A computational survey of defect formation energy and maximum gap near the Fermi level in point defects in crystals that contain scandium

The table below summarises the defect formation energy and maximum gap near the Fermi level of 19 point defects in crystals that contain scandium. All values were obtained from PBEsol calculations performed in VASP 6.6.1.

| crystal | crystal structure | defect | defect formation energy (eV) | max. gap near the Fermi level (eV) |
|---|---|---|---|---|
| ScAl4InN6 | P3m1 | Sc-on-Al antisite (site 3 of 4), cell of 36 atoms | -0.4 | 1.74 |
| YSc3InN5 | Cm | Sc vacancy (site 2 of 3), cell of 29 atoms | 9.4 | 1.28 |
| Cs2ScCoBr6 | P-3m1 | Br vacancy, cell of 29 atoms | 3.2 | 0.74 |
| SrSc2ZrO6 | Pmc2_1 | Sc interstitial, cell of 41 atoms | 5.4 | 3.27 |
| NaScNCl | R3m | Sc-on-Na antisite, cell of 52 atoms | 0.3 | 2.93 |
| Sc3AlO6 | R3 | Sc-on-Al antisite, cell of 40 atoms | -1.1 | 4.34 |
| ScGa2InO6 | P-3m1 | Sc-on-Ga antisite, cell of 30 atoms | -3.7 | 2.45 |
| ScAlN2 | P3m1 | Al vacancy, cell of 35 atoms | 8.8 | 2.37 |
| YScSi2O7 | C2 | O vacancy (site 1 of 4), cell of 32 atoms | 6.0 | 2.81 |
| ScAl3Ga2N6 | Cm | N vacancy (site 3 of 6), cell of 35 atoms | 5.1 | 1.56 |
| Sc2Ga2SiO8 | C2/m | O vacancy (next to 3 Ga and 1 Sc), cell of 38 atoms | 4.9 | 2.55 |
| Sc2InN3 | Immm | O interstitial, +2.4% biaxial strain in the (001) plane, cell of 31 atoms | 0.1 | 1.09 |
| YSc2InN4 | Pmmm | Ar interstitial, cell of 33 atoms | 9.2 | 0.75 |
| YScInN3 | P3m1 | In vacancy, cell of 23 atoms | 5.2 | 1.36 |
| ScGaIn2O6 | R3 | Ga interstitial, cell of 41 atoms | 4.3 | 1.54 |
| LaScFeBiO6 | R3 | O vacancy (4-fold site), cell of 29 atoms | 4.0 | 0.33 |
| Sc3In2N5 | C2/m | In-on-Sc antisite (site 2 of 2), cell of 30 atoms | 4.5 | 1.46 |
| MgSc2O4 | spinel | O vacancy, cell of 27 atoms | 6.7 | 2.57 |
| Sc3BiO6 | R3 | Sc-on-Bi antisite, cell of 40 atoms | -5.6 | 3.22 |

The Sc-on-Al antisite in Sc3AlO6 shows the largest maximum gap near the Fermi level of the set (4.34 eV). At the other end lies the O vacancy in LaScFeBiO6, with 0.33 eV. For the crystals listed, knowledge of the defect formation energy gives little indication of the maximum gap near the Fermi level. A mean maximum gap near the Fermi level of 2.56 eV is obtained for the 9 crystals that contain oxygen, as opposed to 1.53 eV for the rest of the set.

Energies are quoted for neutral defects, with the pure elements serving as the reference for exchanged atoms.